# The calculated shear modulus, bulk modulus and volume per atom of a set of crystals that contain bismuth

For each of 6 crystals that contain bismuth, the table gives the shear modulus, bulk modulus and volume per atom, computed with PBE+D3(BJ) using the VASP code.

```
crystal    structure  shear modulus (GPa)  bulk modulus (GPa)  volume per atom (Å³)
Bi2Se2O       P4/nmm                   24                63.6                 23.83
BiSe           P-3m1                   22                42.0                 29.11
BiSbBr2O2       Imma                   24                40.4                 20.42
BiBrO         P4/nmm                   26                39.9                 20.94
Bi2Te3          R-3m                   23                38.2                 33.64
BiSbBr6           C2                    6                11.2                 34.74
```

The shear modulus and the volume per atom pull in opposite directions for most of these crystals, a higher shear modulus generally coming with a smaller volume per atom. The trend is not without exceptions. The shear modulus of BiBrO is higher than that of BiSbBr2O2, 26 GPa compared with 24 GPa, but the volume per atom of BiBrO is larger: 20.94 Å³ against 20.42 Å³.

The volume per atom spans the range from 20.42 Å³ for BiSbBr2O2 to 34.74 Å³ for BiSbBr6. The 3 crystals that contain oxygen have a mean volume per atom of 21.73 Å³, against 32.50 Å³ for the rest.